# Computed distance to the site's neighbours, change in volume per atom and substitution energy for phosphorus-doped crystals

The distance to the site's neighbours, change in volume per atom and substitution energy of 15 phosphorus-doped crystals were computed with PBE. The unnamed code was used for all runs, and the table shows the results.

| crystal | crystal structure | defect | mean distance to neighbours (Å) | change in volume (%) | substitution energy (eV) |
|---|---|---|---|---|---|
| LaGd3O6 | Pm | P-doped, cell of 30 atoms | 3.011 | 5.273 | 5.508 |
| W2MoN3 | R32 | P-doped, cell of 24 atoms | 2.358 | 4.025 | 0.717 |
| ZrTi2C3 | P-3m1 | P-doped, cell of 24 atoms | 2.396 | 3.816 | 0.579 |
| Ta5NbN3 | Cm | P-doped, cell of 27 atoms | 2.330 | 3.739 | 3.292 |
| NbMo2CN2 | P3m1 | P-doped, cell of 24 atoms | 2.338 | 3.500 | 1.028 |
| GaInN2 | Cm | P-doped, cell of 36 atoms | 2.342 | 3.353 | 1.101 |
| MgZn2Cd2S5 | R3m | P-doped, cell of 40 atoms | 2.468 | 0.459 | 3.102 |
| Cu2S | Cmcm | P-doped, cell of 24 atoms | 2.237 | -0.143 | 0.545 |
| Hg2TeS | P-4m2 | P-doped, −0.5% biaxial strain in the (001) plane, cell of 32 atoms | 2.505 | -0.284 | 0.887 |
| Si7Ge | Pm | P-doped, cell of 32 atoms | 2.375 | -0.350 | 0.273 |
| SiGe3 | P2/m | P-doped, cell of 32 atoms | 2.410 | -0.466 | 0.285 |
| KBiTe2 | R-3m | P-doped, −0.8% biaxial strain in the (0001) plane, cell of 28 atoms | 3.174 | -0.508 | 1.889 |
| AlIn5As6 | Cm | P-doped, cell of 24 atoms | 2.571 | -0.945 | -0.009 |
| TeSe5 | P1 | P-doped, cell of 30 atoms | 2.302 | -3.092 | 0.649 |
| AlGaBi2 | Cm | P-doped, cell of 24 atoms | 2.481 | -3.914 | -0.679 |

The distance to the site's neighbours ranges from 2.237 Å for P-doped Cu2S to 3.174 Å for P-doped KBiTe2. The data give no clear trend between the distance to the site's neighbours and the change in volume per atom.

The defect energies are for neutral defects. Atoms are exchanged with the pure elements.